Using the unnamed code at the r2SCAN level, we obtain the minimum optical phonon frequency, formation energy and elastic constant C12 of 9 crystals of space group P6_3mc, listed in the table.

| crystal | min. optical phonon at Γ (cm⁻¹) | formation energy (eV/atom) | C12 (GPa) |
|---|---|---|---|
| ZnHgS2 | 23.4 | -0.57 | 50.31 |
| Zn2CdO3 | 27.4 | -1.44 | 103.20 |
| HfSiC2 | 51.1 | -0.19 | 95.82 |
| Zn2HgTe3 | 17.8 | -0.41 | 33.84 |
| La4CdS6O | 38.7 | -2.43 | 56.75 |
| ZnO | 48.4 | -1.63 | 133.29 |
| TaSiC2 | 71.0 | -0.01 | 116.22 |
| NaHgP | 21.0 | -0.26 | 43.54 |
| Zn2CdTe3 | 21.5 | -0.54 | 33.45 |

The elastic constant C12 is highest for ZnO, at 133.29 GPa, and lowest for Zn2CdTe3, at 33.45 GPa. The table shows a tendency for the minimum optical phonon frequency to increase with the elastic constant C12. A comparison of Zn2CdO3 and HfSiC2 runs against this tendency. Zn2CdO3 has the higher elastic constant C12 of the two (103.20 GPa against 95.82 GPa), while its minimum optical phonon frequency (27.4 cm⁻¹) is lower than that of HfSiC2 (51.1 cm⁻¹). Averaging over the 3 crystals that contain mercury, we obtain an elastic constant C12 of 42.56 GPa. The remaining crystals average 89.79 GPa.